Listed are 13 crystals that contain hafnium with their Fermi velocity and density, all computed at the r2SCAN level in VASP.

| crystal | structure | mean Fermi velocity (×10⁵ m/s) | density (g/cm³) |
|---|---|---|---|
| HfTa | P-3m1 | 3.2 | 14.81 |
| Hf2Au | I4/mmm | 5.5 | 15.20 |
| HfSe2 | fluorite | 4.7 | 8.04 |
| ZrHfN2 | R3m | 6.6 | 8.29 |
| ZrHf | CsCl type | 3.7 | 9.96 |
| YHf2Nb | Pmm2 | 3.0 | 9.68 |
| HfNbC2 | R-3m | 6.7 | 10.41 |
| ScHf2Nb | Pmm2 | 3.3 | 9.55 |
| HfTaN2 | P-6m2 | 4.9 | 14.58 |
| Hf2SiGe | C2/m | 5.6 | 10.52 |
| ZrHf | R-3m | 4.5 | 9.82 |
| HfTaCN | R3m | 7.8 | 14.02 |
| ZrHfSiGe | Pmmm | 4.9 | 8.32 |

Of these crystals, HfTaCN has the highest Fermi velocity, at 7.8 ×10⁵ m/s, and YHf2Nb the lowest Fermi velocity, at 3.0 ×10⁵ m/s. Across these crystals, density and Fermi velocity vary without a clear connection.